Using UPET 0.3.1 with PET-OMat-S, we computed the volume per atom, shear modulus and longitudinal speed of sound of 9 crystals of space group P2_1 that contain selenium. The results are listed in the table. Calculations like these said nothing about whether the crystals can all be made. Some of them have never been more than paper structures.

| crystal | volume per atom (Å³) | shear modulus (GPa) | longitudinal speed of sound (km/s) |
|---|---|---|---|
| RbBiP2Se6 | 30.7 | 5.2 | 2.1 |
| AgBiP2Se6 | 29.5 | 6.5 | 2.1 |
| Co2SbAsSe2 | 17.2 | 72.8 | 5.3 |
| Ru2TeSe3 | 19.1 | 80.5 | 5.4 |
| NaBiP2Se6 | 26.9 | 8.8 | 2.4 |
| CsBiP2Se6 | 32.2 | 4.0 | 1.9 |
| LiAgSe | 19.2 | 7.8 | 2.8 |
| WSeO6 | 13.6 | 42.5 | 4.8 |
| AlInAg2Se4 | 27.5 | 13.1 | 3.4 |

I found that a higher shear modulus usually went together with a higher longitudinal speed of sound. NaBiP2Se6 and LiAgSe went against this. With 8.8 GPa, NaBiP2Se6 had a higher shear modulus than LiAgSe, which had 7.8 GPa. Even so, the longitudinal speed of sound of NaBiP2Se6, 2.4 km/s, was lower than that of LiAgSe, 2.8 km/s. The highest shear modulus in the table was found for Ru2TeSe3, at 80.5 GPa, while the lowest shear modulus was that of CsBiP2Se6, at 4.0 GPa.